**Calculated effective hole mass, effective electron mass, minimum direct gap and mean nearest-neighbour distance for crystals of space group Cm**

For 9 crystals of space group Cm, the effective hole mass, effective electron mass, minimum direct gap and mean nearest-neighbour distance were calculated at the PBE level in VASP 6.6.1. The results are tabulated below.

| crystal | hole mass (mₑ) | electron mass (mₑ) | minimum direct gap (eV) | mean nearest-neighbour distance (Å) |
|---|---|---|---|---|
| Ga6As5P | 0.1 | 0.02 | 0.4 | 2.45 |
| Al8GaInSb10 | 0.1 | 0.07 | 0.7 | 2.70 |
| Zn5Cd5Se8S2 | 0.2 | 0.08 | 0.6 | 2.51 |
| Mg2Cd3Te4Se | 0.5 | 0.11 | 1.1 | 2.76 |
| Al3Ga3In2N8 | 0.5 | 0.17 | 1.3 | 1.95 |
| Sc3AlInN5 | 0.6 | 0.46 | 1.5 | 2.18 |
| LuTa2BiSe8 | 0.9 | 0.37 | 0.7 | 2.56 |
| HfSi4C5 | 0.9 | 0.59 | 1.5 | 1.92 |
| Nb2O5 | 2.0 | 2.50 | 2.6 | 1.92 |

Crystals with a larger effective electron mass generally had a smaller mean nearest-neighbour distance. Against the tendency, Mg2Cd3Te4Se shows a larger effective electron mass than Ga6As5P (0.11 mₑ vs. 0.02 mₑ), while its mean nearest-neighbour distance is larger (2.76 Å vs. 2.45 Å).